## Distance to the site's neighbours, substitution energy and change in volume per atom in point defects in crystals that contain chromium

For 6 point defects in crystals that contain chromium, the table gives the distance to the site's neighbours, substitution energy and change in volume per atom as calculated with MACE-MPA-0 in MACE 0.3.16.

```
crystal   crystal structure                      defect  mean distance to neighbours (Å)  substitution energy (eV)  change in volume (%)
CrN                  I4/mmm   S-doped, cell of 32 atoms                            2.284                     0.935                   1.0
TaCr3CN3               P3m1   P-doped, cell of 32 atoms                            2.356                    -0.056                   2.4
TaCr2           cubic Laves  Mo-doped, cell of 24 atoms                            2.520                     0.314                   1.3
Cr3Si                 Pm-3n  Al-doped, cell of 32 atoms                            2.547                     1.096                   1.0
Cr23C6                Fm-3m   V-doped, cell of 29 atoms                            2.553                    -0.230                   0.5
Cr3Ga                 Pm-3n   V-doped, cell of 32 atoms                            2.692                    -0.352                   0.3
```

Crystals with a larger change in volume per atom mostly have a smaller distance to the site's neighbours. Mo-doped TaCr2 and S-doped CrN break the tendency. The change in volume per atom is larger for Mo-doped TaCr2 (1.3 %, against 1.0 %), while the distance to the site's neighbours is larger for Mo-doped TaCr2 (2.520 Å, against 2.284 Å).